We calculated the bulk modulus and Young's modulus of 18 crystals of four elements with MACE-MPA-0 in MACE. The results are collected in the table. The mean atomic mass is derived from the composition and does not depend on the calculations.

| crystal | bulk modulus (GPa) | mean atomic mass (u) | Young's modulus (GPa) |
|---|---|---|---|
| Ba2SrPbO (P4/mmm) | 37.6 | 117.10 | 58.96 |
| MgZnCdSe3 (P3m1) | 63.7 | 73.17 | 70.58 |
| Al2CuAgS4 (I-4) | 66.7 | 44.20 | 60.86 |
| Zn2SiGeAs4 (Pc) | 69.5 | 66.40 | 77.80 |
| SrTaNiAs2 (I-4m2) | 71.3 | 95.42 | 64.13 |
| Al2Ga4As3P3 (P1) | 80.8 | 54.21 | 100.20 |
| Al5InAs3P3 (Cm) | 83.9 | 47.28 | 93.85 |
| MgZn4Cd3O8 (Pm) | 107.2 | 46.94 | 78.85 |
| Ca2LaRuO6 (R-3) | 117.6 | 41.61 | 129.83 |
| WMoSb2P2 (Cm) | 122.8 | 97.54 | 145.35 |
| ScVMnCo (P4mm) | 132.0 | 52.44 | 132.88 |
| Al2InB3N6 (Cm) | 160.4 | 23.77 | 177.47 |
| AlNiCuRh (F-43m) | 164.7 | 63.03 | 86.12 |
| Si3Ge2PbC6 (P31m) | 171.0 | 42.40 | 252.71 |
| FeCo3Cu3W (P-4m2) | 180.8 | 75.89 | 214.71 |
| YSc2InN4 (I4/mmm) | 184.5 | 43.71 | 304.30 |
| Zr2HfCN2 (P-3m1) | 259.9 | 66.83 | 397.94 |
| HfTa2CN2 (P-3m1) | 300.1 | 96.74 | 361.39 |

The highest Young's modulus belongs to Zr2HfCN2 (397.94 GPa). The lowest belongs to Ba2SrPbO (58.96 GPa). Crystals with a higher Young's modulus mostly have a higher bulk modulus as well. Ca2LaRuO6 and AlNiCuRh run against this tendency. The Young's modulus is 129.83 GPa for Ca2LaRuO6 and 86.12 GPa for AlNiCuRh, but the bulk modulus of Ca2LaRuO6, 117.6 GPa, is lower than that of AlNiCuRh, 164.7 GPa. Crystals that contain carbon, 3 in this table, reach a mean Young's modulus of 337.35 GPa. The remaining crystals have a mean of 119.73 GPa.